For 10 films with (100) faces we compute the work function, density of states near the Fermi level, maximum atomic spin moment and mean nearest-neighbour distance with PBEsol in the unnamed plane-wave code. The table gives the values.

\begin{tabular}{lrrrrrr}
\hline
crystal & crystal structure & film & work function (eV) & DOS within 0.2 eV of the Fermi level (states/eV per atom) & max. spin moment of an atom (μB) & mean nearest-neighbour distance (Å) \\
\hline
MnGa2Ni4W(100) & – & 8 Å, W at the surface & 4.8 & 0.91 & 3.008 & 2.472 \\
VO2(100) & rutile & 9.1 Å & 5.7 & 0.42 & 1.036 & 1.825 \\
CoCu2(100) & C2/m & 18.4 Å & 5.1 & 0.98 & 1.574 & 2.448 \\
MnP(100) & – & 10 Å, P at the surface & 4.9 & 0.81 & 1.859 & 2.252 \\
CoCu4(100) & – & 7 Å, Cu at the surface & 4.8 & 0.88 & 1.552 & 2.456 \\
FeCo8(100) & I4/mmm & 7.4 Å & 4.5 & 1.15 & 2.473 & 2.359 \\
MnFe2Co3Ni(100) & – & 10 Å, Mn at the surface & 4.3 & 1.19 & 3.404 & 2.437 \\
FeNi(100) & C2/m & 12.2 Å & 5.0 & 1.00 & 2.748 & 2.440 \\
Co4Pd3(100) & – & 10 Å, Pd at the surface & 4.7 & 1.07 & 1.926 & 2.460 \\
Fe4Ni(100) & C2/m & 17.2 Å & 4.2 & 1.13 & 2.740 & 2.390 \\
\hline
\end{tabular}

The maximum atomic spin moment and the density of states near the Fermi level tend to move together: where the maximum atomic spin moment is larger, the density of states near the Fermi level is usually higher too. A case that does not fit is the comparison of MnGa2Ni4W(100) (maximum atomic spin moment 3.008 μB, density of states near the Fermi level 0.91 states/eV per atom) with FeCo8(100) (maximum atomic spin moment 2.473 μB, density of states near the Fermi level 1.15 states/eV per atom), where the larger maximum atomic spin moment is accompanied by a lower density of states near the Fermi level. Averaging over the 4 crystals that contain nickel, we obtain a maximum atomic spin moment of 2.975 μB. The remaining crystals average 1.737 μB. The largest value of the maximum atomic spin moment belongs to MnFe2Co3Ni(100) (3.404 μB) and the smallest to VO2(100) (1.036 μB).